# Calculated values: band gap, ionisation energy and electron affinity of films with (010) faces

The following 13 films with (010) faces are shown with band gap, ionisation energy and electron affinity. The calculations used PBE and were run in Quantum ESPRESSO 7.5.

```
crystal,crystal structure,film,band gap (eV),ionisation energy (eV),electron affinity (eV)
Si3Ge(010),Imm2,"12.9 Å, H-capped",0.6,4.487,3.9
Pb6Se5S(010),C2/m,19.7 Å,0.4,4.545,4.2
AlBN2(010),Cm,4.1 Å,1.3,4.850,3.6
BiSb3Te3Se3(010),Cm,4.2 Å,1.5,4.972,3.5
Si2P2O(010),Cmc2_1,12.7 Å,1.0,5.231,4.2
ZnCdO2(010),Pmc2_1,18.2 Å,0.3,5.508,5.2
Zr2WO6(010),–,"8 Å, W at the surface",1.5,5.532,4.0
Zn3HgS4(010),Cm,9.8 Å,1.7,5.933,4.2
GaInS3(010),Cm,3.8 Å,2.3,6.195,3.9
SiGeN2O(010),Cc,8.5 Å,2.3,6.563,4.3
Zr2SO3(010),–,"10 Å, S at the surface",2.3,6.945,4.7
LiNO2(010),Imm2,12.9 Å,1.9,7.024,5.2
CaF2(010),–,"8 Å, F at the surface",5.7,7.968,2.3
```

In general, the larger the band gap, the higher the ionisation energy. AlBN2(010) and ZnCdO2(010) go against this. The band gap of AlBN2(010) is larger, 1.3 eV against 0.3 eV. Yet its ionisation energy is lower, 4.850 eV against 5.508 eV. GaInS3(010) and LiNO2(010) break the tendency too. GaInS3(010) has the larger band gap, 2.3 eV against 1.9 eV. Yet its ionisation energy is lower: 6.195 eV against 7.024 eV. The band gap is largest for CaF2(010) (5.7 eV) and smallest for ZnCdO2(010) (0.3 eV).